Point defects in crystals that contain tin: maximum atomic spin moment and density of states near the Fermi level

For 8 point defects in crystals that contain tin the maximum atomic spin moment and density of states near the Fermi level were computed with PBE, using VASP, and the results are listed below.

```
crystal     crystal structure                               defect  max. spin moment of an atom (μB)  DOS within 0.4 eV of the Fermi level (states/eV per atom)
MnCu2SnS4               I-42m                               25% Mg                               4.0                                                        0.2
MnCoNiSn                F-43m  Sn-on-Co antisite, cell of 32 atoms                               3.5                                                        0.7
Ni4CuAgSn2               R-3m                             6.25% Mn                               3.4                                                        0.6
Si3Ge4Sn                 P3m1           Mn-doped, cell of 32 atoms                               3.4                                                        0.1
Mn3Co3Sn2                Amm2                             8.33% Ti                               2.7                                                        1.1
Fe3Sn                P6_3/mmc                             16.7% Zn                               2.4                                                        0.7
Co3Ag3Sn2                R-3m         Sn vacancy, cell of 31 atoms                               1.7                                                        0.9
Ni3Sn                P6_3/mmc         Sn vacancy, cell of 23 atoms                               0.1                                                        1.0
```

If you compare maximum atomic spin moments and densities of states near the Fermi level, the crystals with the larger maximum atomic spin moments mostly have the lower densities of states near the Fermi level. The trend does not hold everywhere. Mn3Co3Sn2 with 8.33% Ti has a larger maximum atomic spin moment than the Sn vacancy in Co3Ag3Sn2 (2.7 μB vs. 1.7 μB), and still its density of states near the Fermi level (1.1 states/eV per atom) is higher than that of the Sn vacancy in Co3Ag3Sn2 (0.9 states/eV per atom). The mean maximum atomic spin moment is 3.4 μB for the 3 crystals that contain manganese and 2.2 μB for all the others.